Table of density of states near the Fermi level and Fermi velocity: crystals with the Heusler structure

Below are density of states near the Fermi level and Fermi velocity for 12 crystals with the Heusler structure. The values come from LDA calculations run in Elk. These calculations used structures already relaxed with r2SCAN.

```
crystal  DOS within 0.2 eV of the Fermi level (states/eV per atom)  mean Fermi velocity (×10⁵ m/s)
TiPd2Sn                                                       0.63                            3.36
Ac2ZnSn                                                       0.97                            3.61
ScPd2Sn                                                       0.50                            4.89
LuPd2Sn                                                       0.45                            5.73
LiPd2Ge                                                       0.46                            6.97
LiMg2Tl                                                       0.29                            7.17
YCdAu2                                                        0.53                            7.30
LiPd2Pb                                                       0.44                            7.70
LiMg2Pd                                                       0.40                            8.26
YTlAu2                                                        0.45                            8.41
LiMg2Zn                                                       0.26                           10.89
LiMg2Hg                                                       0.25                           11.10
```

Sorting by Fermi velocity brings out an inverse trend. A higher Fermi velocity generally means a lower density of states near the Fermi level. The tendency does not always hold. For YTlAu2, the Fermi velocity is higher than for LiMg2Tl (8.41 ×10⁵ m/s against 7.17 ×10⁵ m/s), and still its density of states near the Fermi level is higher (0.45 states/eV per atom against 0.29 states/eV per atom). Also against the tendency: YCdAu2 has a higher Fermi velocity than LuPd2Sn (7.30 ×10⁵ m/s and 5.73 ×10⁵ m/s), while its density of states near the Fermi level is higher (0.53 states/eV per atom and 0.45 states/eV per atom). Of the crystals listed, 4 contain magnesium. For them the density of states near the Fermi level averages 0.30 states/eV per atom. The remaining crystals average 0.55 states/eV per atom.